# Crystals of two elements and their computed Young's modulus, mean nearest-neighbour distance and transverse speed of sound

Below are Young's modulus, mean nearest-neighbour distance and transverse speed of sound of 10 crystals of two elements. They come from EAM calculations run in LAMMPS 22 Jul 2025.

```
crystal    structure  Young's modulus (GPa)  mean nearest-neighbour distance (Å)  transverse speed of sound (km/s)
Al2Cu         I4/mmm                    190                               2.5701                              3.86
Fe7Co           C2/m                    204                               2.4688                              3.12
Al7Ni           C2/m                     88                               2.6747                              3.12
Fe7Ni           C2/m                    204                               2.4355                              3.08
Ta5W3           Cmm2                    244                               2.7769                              2.28
Ni2Pd           C2/c                    134                               2.5534                              2.23
TiTa            Cmmm                    131                               2.8372                              2.14
AlAg           P-6m2                     73                               2.8559                              2.02
MgAg2    cubic Laves                     74                               2.9049                              2.01
Ag2Mo           Immm                     92                               2.8053                              1.83
```

For the transverse speed of sound, Ag2Mo marks the low end of the table and Al2Cu the high end. On the whole, the mean nearest-neighbour distance drops as the transverse speed of sound rises. The tendency does not hold for Al2Cu and Fe7Ni. Al2Cu has a higher transverse speed of sound (3.86 km/s vs. 3.08 km/s). Its mean nearest-neighbour distance is nonetheless larger (2.5701 Å vs. 2.4355 Å). A further exception is Al7Ni compared with Ni2Pd. The transverse speed of sound of Al7Ni is higher: 3.12 km/s versus 2.23 km/s. Its mean nearest-neighbour distance is still larger: 2.6747 Å versus 2.5534 Å.